**Maximum gap near the Fermi level and defect formation energy of point defects in crystals that contain potassium**

This data set lists the maximum gap near the Fermi level and defect formation energy of 10 point defects in crystals that contain potassium, all calculated with PBE in VASP 6.6.1.

```
crystal,crystal structure,defect,max. gap near the Fermi level (eV),defect formation energy (eV)
KBe2BO3F2,R32,"Be vacancy, cell of 35 atoms",5.57,10.00
KNaCl2,R-3m,"K vacancy, cell of 27 atoms",5.00,4.95
K3BrCl2,P-6m2,"K vacancy (next to 3 Br and 3 Cl), cell of 23 atoms",4.65,4.62
KAuF4,I4/mcm,"K vacancy, cell of 23 atoms",2.33,6.32
K6Si2O7,P2_1/c,"O vacancy (site 2 of 4), cell of 29 atoms",2.15,5.61
K2TaNbO6,P4/mmm,"K interstitial, cell of 31 atoms",1.74,5.30
KInS2,R-3m,"O interstitial, cell of 29 atoms",1.62,-1.01
K3NaCr2O8,P-3m1,"O vacancy (site 2 of 2), cell of 27 atoms",1.51,4.23
KLiTe,P4/nmm,"Te vacancy, −1% biaxial strain in the (001) plane, cell of 23 atoms",1.28,3.98
KSbS2,C2/c,"S-on-Sb antisite, cell of 32 atoms",0.86,1.78
```

The Be vacancy in KBe2BO3F2 has the highest defect formation energy in this set, 10.00 eV, while the O interstitial in KInS2 has the lowest, -1.01 eV. There is a tendency, with some exceptions, for the maximum gap near the Fermi level to be larger in crystals where the defect formation energy is higher. Compare the K vacancy in KAuF4 with the K vacancy in KNaCl2. Although the K vacancy in KAuF4 has the higher defect formation energy (6.32 eV, against 4.95 eV for the K vacancy in KNaCl2), its maximum gap near the Fermi level of 2.33 eV is smaller than the 5.00 eV of the K vacancy in KNaCl2. Likewise, the O vacancy in K6Si2O7 has a higher defect formation energy than the K vacancy in K3BrCl2 (5.61 eV and 4.62 eV), yet the maximum gap near the Fermi level of the O vacancy in K6Si2O7 (2.15 eV) is smaller than the maximum gap near the Fermi level of the K vacancy in K3BrCl2 (4.65 eV). For the 4 crystals in the table that contain oxygen, the defect formation energy averages 6.29 eV, while the remaining crystals average 3.44 eV.

Each defect here is neutral, and its energy is taken relative to the pure elements, with which atoms are exchanged.